## Work function and density of states near the Fermi level for a set of films that contain selenium

I run r2SCAN+rVV10 calculations in VASP for 7 films that contain selenium, and the table shows the resulting work function and density of states near the Fermi level. These values use structures that I first relax with r2SCAN.

```json
[
  {"crystal": "GeSb2Te2Se2(10-11)", "crystal structure": "R-3m", "film": "7.1 Å", "work function (eV)": 4.64, "DOS within 0.2 eV of the Fermi level (states/eV per atom)": 0.367},
  {"crystal": "TlAuSe2(100)", "crystal structure": "I-4m2", "film": "9.2 Å", "work function (eV)": 4.75, "DOS within 0.2 eV of the Fermi level (states/eV per atom)": 0.370},
  {"crystal": "YSe(001)", "crystal structure": "rock salt", "film": "14.2 Å", "work function (eV)": 2.83, "DOS within 0.2 eV of the Fermi level (states/eV per atom)": 0.395},
  {"crystal": "PdAsSe(110)", "crystal structure": "P2_13", "film": "8.6 Å", "work function (eV)": 5.21, "DOS within 0.2 eV of the Fermi level (states/eV per atom)": 0.410},
  {"crystal": "PdTeSe(11-20)", "crystal structure": "P3m1", "film": "7.9 Å", "work function (eV)": 4.77, "DOS within 0.2 eV of the Fermi level (states/eV per atom)": 0.480},
  {"crystal": "Pd4Se(001)", "crystal structure": "P-42_1c", "film": "11.3 Å", "work function (eV)": 4.78, "DOS within 0.2 eV of the Fermi level (states/eV per atom)": 0.594},
  {"crystal": "NiSe(10-10)", "crystal structure": "NiAs type", "film": "15.8 Å", "work function (eV)": 5.24, "DOS within 0.2 eV of the Fermi level (states/eV per atom)": 0.633}
]
```

The density of states near the Fermi level and the work function mostly go together. A higher density of states near the Fermi level usually comes with a larger work function. Compare YSe(001) with GeSb2Te2Se2(10-11). The density of states near the Fermi level is 0.395 states/eV per atom for YSe(001) and 0.367 states/eV per atom for GeSb2Te2Se2(10-11). The work function is 2.83 eV and 4.64 eV. So YSe(001) has the higher density of states near the Fermi level and yet the smaller work function. The work function is largest for NiSe(10-10), at 5.24 eV, and smallest for YSe(001), at 2.83 eV.